We report here the band gap, ionisation energy and electron affinity of 10 films that contain sulfur, each calculated with HSE06+D3(BJ) in VASP. All calculations were performed on structures relaxed beforehand with PBEsol.

```json
[
  {"crystal": "In2S3(0001)", "crystal structure": "R-3c", "film": "8.8 Å", "band gap (eV)": 2.741, "ionisation energy (eV)": 7.50, "electron affinity (eV)": 4.755},
  {"crystal": "Sn3S2O4(001)", "crystal structure": "–", "film": "8 Å, S at the surface", "band gap (eV)": 1.734, "ionisation energy (eV)": 7.24, "electron affinity (eV)": 5.507},
  {"crystal": "ZnS(110)", "crystal structure": "zinc blende", "film": "3.8 Å", "band gap (eV)": 3.988, "ionisation energy (eV)": 6.76, "electron affinity (eV)": 2.771},
  {"crystal": "CdZnS2(11-20)", "crystal structure": "P3m1", "film": "5.9 Å", "band gap (eV)": 3.422, "ionisation energy (eV)": 6.76, "electron affinity (eV)": 3.336},
  {"crystal": "ZnCd4Se2S3(100)", "crystal structure": "Imm2", "film": "4.1 Å", "band gap (eV)": 3.126, "ionisation energy (eV)": 6.52, "electron affinity (eV)": 3.393},
  {"crystal": "Cd2HgSeS2(11-20)", "crystal structure": "P3m1", "film": "8.4 Å", "band gap (eV)": 2.145, "ionisation energy (eV)": 6.32, "electron affinity (eV)": 4.179},
  {"crystal": "GaInSeS(100)", "crystal structure": "Pmn2_1", "film": "3.9 Å", "band gap (eV)": 1.841, "ionisation energy (eV)": 6.02, "electron affinity (eV)": 4.179},
  {"crystal": "Ag8SO3(111)", "crystal structure": "–", "film": "11 Å, S at the surface", "band gap (eV)": 1.755, "ionisation energy (eV)": 5.94, "electron affinity (eV)": 4.188},
  {"crystal": "TeS2(10-11)", "crystal structure": "–", "film": "10 Å, S at the surface", "band gap (eV)": 0.752, "ionisation energy (eV)": 5.83, "electron affinity (eV)": 5.082},
  {"crystal": "Bi2SO2(101)", "crystal structure": "I4/mmm", "film": "10.9 Å", "band gap (eV)": 2.450, "ionisation energy (eV)": 5.24, "electron affinity (eV)": 2.790}
]
```

Among the crystals listed, the largest electron affinity is found for Sn3S2O4(001), at 5.507 eV, while ZnS(110) has the smallest, at 2.771 eV. Across the table, electron affinity and band gap broadly move in opposite directions. For In2S3(0001) and GaInSeS(100), the trend does not hold: the electron affinity is 4.755 eV for In2S3(0001) and 4.179 eV for GaInSeS(100), whereas the band gap is 2.741 eV and 1.841 eV, respectively, so the band gap of In2S3(0001) is larger. The electron affinity hardly distinguishes ZnS(110) (2.771 eV) from Bi2SO2(101) (2.790 eV), but the band gap does, at 3.988 eV and 2.450 eV. Averaged over the 3 crystals that contain zinc, the electron affinity is 3.167 eV. The remaining ones average 4.383 eV.